## Crystals that contain manganese: net spin moments per atom

For 10 crystals that contain manganese, the net spin moments per atom were calculated at the LDA level using FLEUR. The results are collected in the following table. Structural relaxation was carried out separately, with PBEsol, prior to these calculations. The mean atomic mass follows from the formula alone and is not computed.

```
crystal	net moment per atom (μB)	mean atomic mass (u)
MnWSn (P6_3/mmc)	0.7	119
MnFePdPt (P4mm)	1.8	103
MnCrTe2 (Pmma)	1.7	91
Mn2CoIrGe2 (P-6m2)	0.9	84
MnFeCo3Pd3 (P2/m)	1.5	76
Mn3PtN (R-3m)	0.0	75
Mn3Ga2Co6Sn (P-3m1)	1.1	65
MnZn (CsCl type)	1.3	60
MnCdS2 (R3m)	1.2	58
Mn2Fe3Co3 (Pmma)	1.7	57
```

Of all entries, MnFePdPt has the largest net spin moment per atom (1.8 μB) and Mn3PtN the smallest (0.0 μB). No clear trend connects the mean atomic mass with the net spin moment per atom for these crystals.

Split the table into the 3 crystals that contain iron and the rest. The mean net spin moment per atom is 1.7 μB for the first group and 1.0 μB for the second. The mean atomic mass hardly separates MnFeCo3Pd3 (76 u) from Mn3PtN (75 u). The net spin moment per atom does: 1.5 μB against 0.0 μB.